Below are 13 crystals of space group R3m that contain tin with their elastic constant C11, minimum optical phonon frequency and formation energy. All values are calculated: PET-MAD-S 1.6, run in UPET.

| crystal | C11 (GPa) | min. optical phonon at Γ (cm⁻¹) | formation energy (eV/atom) |
|---|---|---|---|
| Si4GeSnN8 | 564.07 | 185.8 | -0.64 |
| Si7SnC8 | 432.38 | 77.9 | -0.13 |
| Ge2SnN4 | 407.89 | 129.8 | 0.03 |
| Mo4Ge3Sn | 206.45 | 73.9 | 0.36 |
| HgSnN2 | 146.13 | 48.4 | 0.65 |
| Si5Ge5Sn2C2 | 142.31 | 38.9 | 0.34 |
| Si6SnPb | 125.88 | 69.7 | 0.22 |
| SiGe3Sn | 109.93 | 36.1 | 0.06 |
| MgSnCS | 95.72 | 102.7 | 0.26 |
| ZnSnSbAs | 91.86 | 42.2 | -0.15 |
| Cd2Sn2Se3S | 90.12 | 31.3 | -0.54 |
| Cd2SnPb2Se5 | 81.11 | 32.8 | -0.62 |
| SnPbTeS | 25.24 | -26.7 | -0.45 |

A higher elastic constant C11 tends to go with a higher minimum optical phonon frequency, though not in every case. One exception: HgSnN2 has a higher elastic constant C11 than MgSnCS, 146.13 GPa against 95.72 GPa, but its minimum optical phonon frequency is lower, 48.4 cm⁻¹ against 102.7 cm⁻¹. The 3 crystals that contain nitrogen have a mean elastic constant C11 of 372.70 GPa. The others average 140.10 GPa. The elastic constant C11 ranges from 25.24 GPa for SnPbTeS to 564.07 GPa for Si4GeSnN8. I report imaginary phonon frequencies as negative numbers here. Any such entry shows that the structure is not stable as given. Not all of these crystals are known to be makeable. Some are only hypothetical, and calculations like these do not settle the question.